We start from a table of 6 films that contain phosphorus. The columns give the electron affinity, minimum direct gap and ionisation energy, which were obtained from PBEsol calculations run in PySCF.

| crystal | crystal structure | film | electron affinity (eV) | minimum direct gap (eV) | ionisation energy (eV) |
|---|---|---|---|---|---|
| CdSnP2(11-20) | P3m1 | 8.3 Å | 4.63 | 0.655 | 5.282 |
| Al3Sb2P(110) | – | 13 Å, P at the surface | 4.61 | 0.502 | 5.109 |
| Al2SbP(11-20) | P3m1 | 12.3 Å | 4.11 | 0.877 | 4.866 |
| AlP(10-10) | wurtzite | 13.4 Å | 4.08 | 1.860 | 5.751 |
| AlGaPN(11-20) | P3m1 | 6.9 Å | 3.77 | 1.499 | 5.271 |
| Ba5P4(001) | Pnma | 8.4 Å | 1.15 | 1.008 | 2.091 |

In most rows, the electron affinity is smaller when the minimum direct gap is larger. This is a tendency rather than a strict rule. Compare AlP(10-10) and Ba5P4(001). AlP(10-10) has the larger minimum direct gap, 1.860 eV against 1.008 eV. But its electron affinity, 4.08 eV, is larger than the 1.15 eV of Ba5P4(001). The largest minimum direct gap in the table belongs to AlP(10-10) (1.860 eV). The smallest belongs to Al3Sb2P(110) (0.502 eV).